Point defects in crystals that contain mercury with their computed defect formation energy, outward shift of the neighbours and maximum shift of a host atom

Here you will find 13 point defects in crystals that contain mercury with their defect formation energy, outward shift of the neighbours and maximum shift of a host atom, each value calculated using r2SCAN as implemented in VASP 6.6.1.

| crystal | crystal structure | defect | defect formation energy (eV) | mean outward shift of neighbours (Å) | max. shift of a host atom (Å) |
|---|---|---|---|---|---|
| BaHg | CsCl type | Hg vacancy, cell of 31 atoms | 1.3 | 0.04 | 0.036 |
| KHg2 | Imma | Hg vacancy, cell of 23 atoms | 0.0 | −0.02 | 0.079 |
| Zn5HgTe6 | P3m1 | Zn-on-Te antisite (site 3 of 6), cell of 36 atoms | 3.8 | −0.09 | 0.095 |
| HgPd | P4/mmm | Pd-on-Hg antisite, cell of 32 atoms | −0.5 | −0.03 | 0.117 |
| Cd2HgS3 | P3m1 | Cd vacancy (site 2 of 2), cell of 23 atoms | 4.2 | −0.08 | 0.186 |
| Cd3HgSeS3 | P3m1 | Cd vacancy (site 1 of 3), cell of 31 atoms | 4.2 | −0.04 | 0.221 |
| Cd3Hg3Se4S2 | P3m1 | Hg vacancy (site 1 of 3), cell of 35 atoms | 2.7 | −0.06 | 0.239 |
| Cd3Hg3Se5S | P3m1 | S-on-Hg antisite (site 2 of 3), cell of 36 atoms | 2.2 | −0.05 | 0.240 |
| Cd2Hg2Te3Se | R3m | Te-on-Hg antisite (next to 3 Se and 1 Te), cell of 32 atoms | 1.6 | 0.08 | 0.243 |
| LiHg3 | P6_3/mmc | Hg vacancy, cell of 23 atoms | 0.4 | −0.10 | 0.293 |
| ZnHgTeSe | P3m1 | Se vacancy, cell of 35 atoms | 2.0 | −0.37 | 0.745 |
| MgHgTe2 | R3m | Hg-on-Te antisite (next to 1 Hg and 3 Mg), cell of 28 atoms | 2.3 | −0.05 | 1.854 |
| Be2Hg5Te7 | R3m | Te vacancy (site 1 of 7), cell of 41 atoms | 1.3 | 0.02 | 3.686 |

The largest maximum shift of a host atom in the table belongs to the Te vacancy in Be2Hg5Te7, at 3.686 Å. At the other end, the Hg vacancy in BaHg has the smallest maximum shift of a host atom, at 0.036 Å. In this table the maximum shift of a host atom and the outward shift of the neighbours show no clear relation to each other. If you separate out the 5 crystals that contain tellurium, their mean maximum shift of a host atom comes to 1.325 Å. The remaining crystals have a mean of 0.176 Å.